### Table: density, volume per atom and formation energy for crystals of four elements

For 13 crystals of four elements I calculated the density, volume per atom and formation energy with SevenNet-l3i5, using SevenNet, and the following table sets out the results.

```
crystal,density (g/cm³),volume per atom (Å³),formation energy (eV/atom)
Zn3Ge3P4F4 (Imm2),3.98,18.30,-0.7897
Al3GaSb3As (R3m),4.32,28.42,-0.2217
Al2GaSb2As (P3m1),4.33,28.24,-0.2190
NaLiNb4O10 (C2/m),4.59,12.71,-2.3666
ScAl2InO6 (Imm2),5.13,10.03,-2.6900
ZrHf2TiO8 (C222),6.29,13.72,-3.3590
La4B2N3O2 (Cm),6.65,14.77,-1.8529
Sr2ZrHfN4 (C2/m),7.10,14.64,-1.3792
Al2SnPbO6 (I-42m),7.33,10.79,-1.9847
ZrTiPb2O6 (I4mm),7.60,14.20,-2.3644
Ni6Sn2BiSb (Pmm2),9.38,16.29,-0.0984
AlPd6BBi (P-6),10.71,15.25,-0.4072
LuZrAuPt3 (Cm),15.64,18.55,-1.0259
```

If there is a connection between volume per atom and density in these crystals, the table does not show it clearly. To get the density, I divide the mean atomic mass (in u) by the volume per atom (in Å³) and multiply by 1.6605, which gives g/cm³. If we sort the table by density, Zn3Ge3P4F4 comes at one end with 3.98 g/cm³ and LuZrAuPt3 at the other with 15.64 g/cm³. The volume per atom hardly separates Zn3Ge3P4F4 from LuZrAuPt3, at 18.30 Å³ and 18.55 Å³, while the density does, at 3.98 g/cm³ and 15.64 g/cm³.